The table lists the distance to the site's neighbours and maximum gap near the Fermi level of 10 point defects in crystals that contain silicon, calculated with PBEsol in GPAW.

```
crystal	crystal structure	defect	mean distance to neighbours (Å)	max. gap near the Fermi level (eV)
SiGe5N8	F-43m	S-doped, cell of 28 atoms	2.2995	0.60
ZnSiO3	R32	12.5% Al	1.9246	3.25
SiC	wurtzite	12.5% Al, −0.5% biaxial strain in the (0001) plane	1.9689	1.88
SiGe2	Imma	Bi-doped, cell of 30 atoms	2.7006	0.30
MgSiAs2	I-42d	Sn-doped, cell of 32 atoms	2.5944	1.12
TiSiO4	P321	12.5% N	1.7915	2.69
SiGe	Cm	10% As	2.4426	0.27
Si	diamond	Ge-doped, cell of 32 atoms	2.3973	0.46
Si2GeN4	P2_1/m	Ce-doped, cell of 28 atoms	2.1088	1.54
Si5Ge	Imm2	4% As	2.4288	0.49
```

A larger maximum gap near the Fermi level mostly goes with a smaller distance to the site's neighbours. Sn-doped MgSiAs2 has a larger maximum gap near the Fermi level than Ge-doped Si, 1.12 eV against 0.46 eV, but a larger distance to the site's neighbours, 2.5944 Å against 2.3973 Å. This runs against the trend. Of all entries, the distance to the site's neighbours is largest for Bi-doped SiGe2, at 2.7006 Å, and smallest for TiSiO4 with 12.5% N, at 1.7915 Å. Averaged over the 5 crystals that contain germanium, the distance to the site's neighbours is 2.3961 Å, against 2.1353 Å for the rest.